Calculated with PBE in VASP, the maximum atomic spin moment, mean nearest-neighbour distance and density of 8 crystals that contain iron are collected in the table below.

| crystal | structure | max. spin moment of an atom (μB) | mean nearest-neighbour distance (Å) | density (g/cm³) |
|---|---|---|---|---|
| FePd | WC type | 2.91 | 2.68 | 9.690 |
| Fe2Ni9Pt | P4/mmm | 2.88 | 2.49 | 10.068 |
| Fe2Ni8PdPt | Pm | 2.95 | 2.48 | 10.259 |
| MnFeNi | Fmm2 | 2.13 | 2.47 | 8.483 |
| FeCo2Ni | P3m1 | 2.46 | 2.47 | 8.725 |
| Fe3Co4Ni2Si3 | P-3m1 | 2.77 | 2.41 | 7.524 |
| Fe2As | P-62m | 2.34 | 2.37 | 8.213 |
| LuFeAg2O4 | C2/m | 3.98 | 2.08 | 7.440 |

The mean nearest-neighbour distance ranges from 2.08 Å for LuFeAg2O4 to 2.68 Å for FePd. In general, a larger mean nearest-neighbour distance goes with a higher density in this table. An exception is FePd against Fe2Ni8PdPt: FePd has the larger mean nearest-neighbour distance of the two (2.68 Å against 2.48 Å), yet its density of 9.690 g/cm³ is lower than that of Fe2Ni8PdPt (10.259 g/cm³).